We calculated the density and mean nearest-neighbour distance of 14 crystals that contain boron at the PET-OMAD-S+D3(BJ) level with UPET. The values are listed in the table below.

| crystal | density (g/cm³) | mean nearest-neighbour distance (Å) |
|---|---|---|
| GaAg2BTe3Se (P1) | 6.4 | 2.314 |
| AlB3Sb3As (R3m) | 5.5 | 2.224 |
| AlGa2BP4 (P-42m) | 3.6 | 2.133 |
| B3SbAs2 (P3m1) | 5.8 | 2.075 |
| AlB3P4 (P-43m) | 2.8 | 2.034 |
| B2AsN (P-4m2) | 4.9 | 1.763 |
| B6P (R-3m) | 2.7 | 1.750 |
| GaBN2 (P-4m2) | 5.5 | 1.694 |
| GaB5Sb3N3 (C2) | 4.3 | 1.692 |
| Al2BN3 (Cmc2_1) | 3.4 | 1.682 |
| BaZrB2O6 (R-3) | 4.5 | 1.581 |
| AlB7N8 (P-6m2) | 2.3 | 1.506 |
| AlB5N6 (Amm2) | 2.3 | 1.471 |
| AlB7N8 (Amm2) | 2.3 | 1.461 |

There is a broad tendency for the density to increase with the mean nearest-neighbour distance: entries with a larger mean nearest-neighbour distance mostly show a higher density. AlGa2BP4 and GaBN2 provide a counterexample. The mean nearest-neighbour distance of AlGa2BP4 is larger (2.133 Å against 1.694 Å), but the density of AlGa2BP4 is lower (3.6 g/cm³ against 5.5 g/cm³). The same departure from the trend is seen for AlB3P4 and BaZrB2O6: the mean nearest-neighbour distance is larger for AlB3P4 (2.034 Å) than for BaZrB2O6 (1.581 Å), but the density of AlB3P4 (2.8 g/cm³) is lower than that of BaZrB2O6 (4.5 g/cm³). Taking the 3 entries that contain arsenic separately, we obtain a mean density of 5.4 g/cm³, against 3.6 g/cm³ for the rest of the table. GaBN2 and Al2BN3 have almost the same mean nearest-neighbour distance (1.694 Å and 1.682 Å) but clearly different values of density (5.5 g/cm³ and 3.4 g/cm³). Calculations of this kind do not show whether all of these crystals can be made, and some of them exist only on paper.